# Calculated volume per atom and density of crystals of space group Pmc2_1

This table holds 9 crystals of space group Pmc2_1. The volume per atom and density shown for each were calculated with r2SCAN in VASP.

| crystal | volume per atom (Å³) | density (g/cm³) |
|---|---|---|
| HfTiSi2 | 15.9 | 7.367 |
| CdTiO3 | 11.1 | 6.242 |
| HfWO5 | 16.3 | 6.448 |
| YTaSiGe | 18.3 | 8.390 |
| Bi2SeSI2 | 34.1 | 6.361 |
| ZrIr2MoSi2 | 15.1 | 11.541 |
| ScTaGa2Ag2 | 17.3 | 9.287 |
| ZrNbSi2 | 16.5 | 6.063 |
| ScNbP2 | 16.1 | 5.167 |

- Of all entries, Bi2SeSI2 has the largest volume per atom, at 34.1 Å³, and CdTiO3 the smallest, at 11.1 Å³.
- Density does not follow volume per atom here in any way I can make out.
- The density follows from two numbers: the mean atomic mass and the volume per atom. Mass in u divided by volume in Å³, times 1.6605, gives the density in g/cm³.